Data brief: lattice parameter a and band gap of crystals of space group Fm-3m that contain fluorine

Using HSE06 in the unnamed plane-wave code, the lattice parameter a and band gap were calculated for 10 crystals of space group Fm-3m that contain fluorine, and the results are tabulated below. Mean atomic masses are taken from the formulae, not from the calculations.

<table>
<tr><th>crystal</th><th>a (Å)</th><th>band gap (eV)</th><th>mean atomic mass (u)</th></tr>
<tr><td>CaSnF6</td><td>8.45</td><td>8.098</td><td>34.1</td></tr>
<tr><td>CaZrF6</td><td>8.55</td><td>9.319</td><td>30.7</td></tr>
<tr><td>SrMnF6</td><td>8.42</td><td>5.685</td><td>32.1</td></tr>
<tr><td>CaTiF6</td><td>8.26</td><td>7.133</td><td>25.2</td></tr>
<tr><td>CaMnF6</td><td>8.11</td><td>5.567</td><td>26.1</td></tr>
<tr><td>MnZnF6</td><td>7.64</td><td>4.548</td><td>29.3</td></tr>
<tr><td>CaHfF6</td><td>8.53</td><td>9.497</td><td>41.6</td></tr>
<tr><td>BaMnF6</td><td>8.77</td><td>5.683</td><td>38.3</td></tr>
<tr><td>SrGeF6</td><td>8.43</td><td>8.678</td><td>34.3</td></tr>
<tr><td>HfVF6</td><td>8.16</td><td>3.906</td><td>42.9</td></tr>
</table>

The lattice parameter a and the band gap broadly move together: crystals with a larger lattice parameter a generally have a larger band gap. For BaMnF6 and SrGeF6 the order is different: BaMnF6 has the larger lattice parameter a (8.77 Å versus 8.43 Å), while its band gap (5.683 eV) is smaller than that of SrGeF6 (8.678 eV). With lattice parameter a values of 8.42 Å and 8.43 Å, SrMnF6 and SrGeF6 are nearly matched, while their band gap values of 5.685 eV and 8.678 eV are not.